## Density of states near the Fermi level, change in volume per atom and distance to the site's neighbours in point defects in crystals that contain phosphorus

The density of states near the Fermi level, change in volume per atom and distance to the site's neighbours of 8 point defects in crystals that contain phosphorus were calculated with PBE, using VASP, and are collected in the table.

\begin{tabular}{lrrrrr}
\hline
crystal & crystal structure & defect & DOS within 0.4 eV of the Fermi level (states/eV per atom) & change in volume (\%) & mean distance to neighbours (Å) \\
\hline
TaWMo2P4 & Pmm2 & 25\% As, −0.8\% biaxial strain in the (001) plane & 0.4 & 2.3 & 2.56 \\
Al3Ga3PN5 & P3m1 & Cd-doped, cell of 36 atoms & 0.0 & 1.0 & 2.24 \\
B5PN4 & R3m & 8.33\% C & 0.0 & 0.6 & 1.60 \\
Hf2PN & R-3m & 14.3\% C & 0.2 & 0.4 & 2.30 \\
MoP & WC type & Se-doped, +2\% biaxial strain in the (0001) plane, cell of 36 atoms & 0.4 & 0.4 & 2.54 \\
MoP2 & Cmc2\_1 & Si-doped, cell of 36 atoms & 0.2 & 0.2 & 2.24 \\
Al3PN2 & P3m1 & 8.33\% C & 0.1 & -0.1 & 1.97 \\
In2SbP & R3m & 25\% C & 0.2 & -6.1 & 2.29 \\
\hline
\end{tabular}

Among the entries, the largest distance to the site's neighbours belongs to TaWMo2P4 with 25% As, at 2.56 Å, and the smallest to B5PN4 with 8.33% C, at 1.60 Å. Across the table, density of states near the Fermi level and distance to the site's neighbours tend to increase together: crystals with a higher density of states near the Fermi level mostly have a larger distance to the site's neighbours. Al3PN2 with 8.33% C and Cd-doped Al3Ga3PN5 depart from this tendency. Al3PN2 with 8.33% C has the higher density of states near the Fermi level (0.1 states/eV per atom against 0.0 states/eV per atom), yet its distance to the site's neighbours (1.97 Å) is smaller than that of Cd-doped Al3Ga3PN5 (2.24 Å). A mean distance to the site's neighbours of 2.03 Å is found for the 4 crystals that contain nitrogen, against 2.41 Å for the rest.